## Table of density, volume per atom and band gap for crystals that contain fluorine

We calculate the density, volume per atom and band gap of 10 crystals that contain fluorine with r2SCAN+rVV10, using the unnamed code, and collect the results below. The mean atomic mass does not come from the calculations. It follows directly from the formula.

```
crystal,density (g/cm³),volume per atom (Å³),mean atomic mass (u),band gap (eV)
Na3LiF4 (Pm-3m),2.829,11.146,19.0,7.658
NaF (rock salt),2.920,11.940,21.0,7.290
CaClF (P6_3/mmc),2.947,17.751,31.5,6.179
GeSnPb2F8 (P4mm),6.969,15.046,63.1,3.853
Sc2Cl3F3 (P-6m2),3.360,15.647,31.7,2.451
ZrVF6 (Fm-3m),3.183,16.704,32.0,1.738
YCuCl2F2 (P4mm),4.289,16.864,43.6,1.329
ScNbGe2F6 (Amm2),4.547,14.503,39.7,0.000
ZrTaF6 (Fm-3m),4.522,17.726,48.3,0.000
Hf2Pb2N3F3 (Pmmm),9.884,14.623,87.0,0.000
```

At 9.884 g/cm³, the density of Hf2Pb2N3F3 is the highest in the set. Na3LiF4 has the lowest, 2.829 g/cm³. In general, where the density is higher, the mean atomic mass is higher too. Compare Sc2Cl3F3 and ZrVF6. The density of Sc2Cl3F3 is higher, 3.360 g/cm³ against 3.183 g/cm³, yet its mean atomic mass of 31.7 u is lower than the 32.0 u of ZrVF6. With a volume per atom of 16.704 Å³ against 15.647 Å³, the atoms of ZrVF6 take up more room than those of Sc2Cl3F3. This makes ZrVF6 less dense despite its heavier atoms, since density is mean atomic mass over volume per atom.